# Memo on mean nearest-neighbour distance and surface energy of films that contain silicon

I ran PBE calculations in GPAW 26.7.0 for 11 films that contain silicon and collected their mean nearest-neighbour distance and surface energy in the table below.

| crystal | crystal structure | film | mean nearest-neighbour distance (Å) | surface energy (J/m²) |
|---|---|---|---|---|
| HfSiO4(010) | Cmmm | 9.8 Å | 1.875 | 1.35 |
| SiC(001) | rock salt | 12.2 Å | 2.027 | 1.26 |
| Si5C(11-20) | P3m1 | 5.4 Å | 2.115 | 0.88 |
| VCo2NiSi2(100) | Pmn2_1 | 7.3 Å | 2.257 | 2.24 |
| YNi2Si2(100) | I4/mmm | 4.0 Å | 2.358 | 1.73 |
| PtSi(010) | Pnma | 7.3 Å | 2.396 | 1.42 |
| PdWSi(001) | Pnma | 11.2 Å | 2.463 | 1.71 |
| Ta2V3Si(10-10) | P6_3/mmc | 8.6 Å | 2.539 | 2.74 |
| WMoSi2Ge2(010) | Amm2 | 7.0 Å | 2.558 | 1.89 |
| HfSi(001) | Pnma | 13.1 Å | 2.572 | 2.32 |
| Ta2Si(101) | I4/mcm | 9.8 Å | 2.588 | 2.59 |

Ta2Si(101) has the largest mean nearest-neighbour distance in the table, at 2.588 Å, and HfSiO4(010) the smallest mean nearest-neighbour distance, at 1.875 Å. Surface energy and mean nearest-neighbour distance broadly move together. Most crystals with a higher surface energy also have a larger mean nearest-neighbour distance. Not every crystal fits. Compared with PdWSi(001), VCo2NiSi2(100) has a higher surface energy (2.24 J/m² versus 1.71 J/m²) but a smaller mean nearest-neighbour distance (2.257 Å versus 2.463 Å).